Calculated mean nearest-neighbour distance, formation energy and density for crystals of space group I4/m

For 18 crystals of space group I4/m, we calculated the mean nearest-neighbour distance, formation energy and density with PBEsol, running Quantum ESPRESSO. Here is what came out. Unlike the other columns, the mean atomic mass comes straight from the formula rather than from the calculations.

| crystal | mean nearest-neighbour distance (Å) | formation energy (eV/atom) | density (g/cm³) | mean atomic mass (u) |
|---|---|---|---|---|
| Co4NiSi10 | 2.296 | -0.56 | 5.08 | 38 |
| NbPbO3 | 1.984 | -1.99 | 7.57 | 70 |
| Zr4HfO10 | 2.187 | -3.52 | 7.21 | 47 |
| Sr2HfTaO6 | 2.136 | -3.20 | 7.99 | 63 |
| CuWPb2Se6 | 2.578 | -0.17 | 8.18 | 114 |
| CuWPb2S6 | 2.455 | -0.32 | 7.07 | 85 |
| Nb5Te4 | 2.781 | -0.40 | 8.41 | 108 |
| Nb5Se4 | 2.613 | -0.77 | 7.85 | 87 |
| HfPbO3 | 2.014 | -2.55 | 8.66 | 87 |
| Al4Pt | 2.724 | -0.38 | 6.66 | 61 |
| Sr2ZrPbO6 | 2.184 | -2.59 | 6.70 | 57 |
| Li4NbO4 | 1.923 | -2.19 | 3.23 | 21 |
| Pb5TeS4 | 2.915 | -0.49 | 7.88 | 129 |
| La2AlRuO6 | 2.014 | -2.77 | 7.31 | 50 |
| Mg2ZrSnO6 | 2.080 | -2.35 | 4.86 | 35 |
| NiRu4Si10 | 2.355 | -0.47 | 5.93 | 50 |
| CsScTl2F6 | 2.246 | -2.82 | 5.88 | 70 |
| CoNi4Si10 | 2.309 | -0.49 | 4.96 | 38 |

Where the mean nearest-neighbour distance is larger, the formation energy is usually higher too. The trend does not hold for Zr4HfO10 compared with Li4NbO4. With 2.187 Å against 1.923 Å, Zr4HfO10 has the larger mean nearest-neighbour distance, but its formation energy of -3.52 eV/atom is lower than that of Li4NbO4, which is -2.19 eV/atom. The same happens with CsScTl2F6 and NbPbO3. At 2.246 Å, CsScTl2F6 has the larger mean nearest-neighbour distance (1.984 Å for NbPbO3), and still its formation energy of -2.82 eV/atom is lower than the -1.99 eV/atom found for NbPbO3. The mean nearest-neighbour distance ranges from 1.923 Å for Li4NbO4 up to 2.915 Å for Pb5TeS4.